**Values of volume per atom and density in crystals of four elements**

The following table gives calculated volume per atom and density for 11 crystals of four elements. The calculations used PBE+D3(BJ) as implemented in VASP 6.6.1. The column for mean atomic mass reflects only the formula of each crystal, not any calculated property.

```
crystal	structure	mean atomic mass (u)	volume per atom (Å³)	density (g/cm³)
Li3Al2GaS6	C2	28.07	18.448	2.527
Zr2Hf3Te5S5	P3m1	101.08	25.110	6.685
Zn2CdSn3O6	P4mm	57.94	15.594	6.170
NbWMoS6	P1	62.78	17.465	5.969
Ta2W2Se3S5	Pm	93.90	19.047	8.186
TiNbSnS6	Cm	50.20	19.827	4.205
In2BiSbTe6	R3m	132.60	31.431	7.005
W3SnSe7S	P3m1	104.59	20.632	8.418
GaSb3Te4Se2	Pm	110.33	28.316	6.470
NbAlBi2Cl2	P2/m	101.46	24.569	6.857
In4TeSeC2	R3m	86.23	23.520	6.088
```

The volume per atom ranges from 15.594 Å³ for Zn2CdSn3O6 to 31.431 Å³ for In2BiSbTe6. In most pairs of crystals, the one whose mean atomic mass is higher also has the larger volume per atom. Zn2CdSn3O6 has a higher mean atomic mass than Li3Al2GaS6 (57.94 u against 28.07 u), yet its volume per atom is smaller, at 15.594 Å³ against 18.448 Å³. The 4 crystals that contain tellurium have a mean volume per atom of 27.094 Å³. For the others, the mean is 19.369 Å³.